Calculated net spin moment per atom and density of states near the Fermi level are tabulated for 14 films that contain nickel. Calculations were done with PBEsol in FLEUR MaX-R8.1. A separate PBE relaxation preceded these calculations.

```
crystal	crystal structure	film	net moment per atom (μB)	DOS within 0.2 eV of the Fermi level (states/eV per atom)
Al2CoNi(110)	P4/mmm	6.1 Å	0.0	0.61
Ni2Cu3(111)	–	10 Å, Ni at the surface	0.1	1.04
FeNi(110)	P4/mmm	3.6 Å	1.8	1.07
NiCu(11-20)	R-3m	7.5 Å	0.2	1.08
Fe3Ni(111)	Cu3Au type	4.1 Å	2.2	1.18
MnNi3Pt(100)	–	8 Å, Mn at the surface	1.3	1.20
CoNiPt2(110)	Pmmm	8.7 Å	0.9	1.26
Co2NiIr(100)	–	10 Å, Co at the surface	1.1	1.30
Ni2Cu(111)	–	12 Å, Cu at the surface	0.4	1.32
Ni2AuPt(110)	–	8 Å, Au at the surface	0.4	1.48
Co2Ni5(110)	–	9 Å, Co at the surface	1.0	1.51
NiPt(110)	P4/mmm	15.4 Å	0.6	1.58
Ni6PtGe(111)	–	8 Å, Ge at the surface	0.4	1.58
Ni5Pt2(110)	–	9 Å, Pt at the surface	0.6	1.77
```

The net spin moment per atom and the density of states near the Fermi level appear unrelated here. The mean net spin moment per atom is 0.2 μB for the 3 crystals that contain copper and 0.9 μB for all others. The largest net spin moment per atom is found for Fe3Ni(111) (2.2 μB), the smallest for Al2CoNi(110) (0.0 μB).